Calculations with PBEsol, carried out in the unnamed code, yielded the Debye temperature, longitudinal speed of sound, shear modulus and density of the 11 crystals of space group R3 shown in the table.

| crystal | elastic Debye temperature (K) | longitudinal speed of sound (km/s) | shear modulus (GPa) | density (g/cm³) |
|---|---|---|---|---|
| AlGa3O6 | 672.5 | 7.92 | 107.0 | 5.86 |
| SrZnSn2O6 | 378.0 | 5.35 | 44.2 | 6.30 |
| NaLiNb2O6 | 433.5 | 5.57 | 38.5 | 4.35 |
| Ru8SiGe7 | 417.4 | 5.67 | 91.4 | 10.02 |
| Lu3YO6 | 397.8 | 5.39 | 70.5 | 8.65 |
| AlGa5N6 | 647.3 | 7.70 | 108.7 | 5.67 |
| Si13Sn | 546.9 | 7.74 | 57.3 | 2.75 |
| ZrTiZn2O6 | 543.4 | 7.20 | 72.7 | 5.60 |
| Ni3SeO6 | 574.2 | 7.06 | 81.5 | 6.09 |
| Y3AlO6 | 528.5 | 6.90 | 70.5 | 5.19 |
| Mg2TiGeSe6 | 238.3 | 4.28 | 19.2 | 4.81 |

Among the crystals listed, AlGa5N6 has the highest shear modulus, at 108.7 GPa, and Mg2TiGeSe6 the lowest, at 19.2 GPa. As a rule, crystals whose shear modulus is higher also have a higher Debye temperature. An exception is formed by Ru8SiGe7 and Si13Sn: Ru8SiGe7 has the higher shear modulus (91.4 GPa against 57.3 GPa), yet its Debye temperature is lower (417.4 K against 546.9 K). Crystals that contain aluminium, 3 in number, average 95.4 GPa in shear modulus, while the remaining crystals average 59.4 GPa. These results do not indicate whether every crystal listed can be made, and some of the crystals exist only on paper.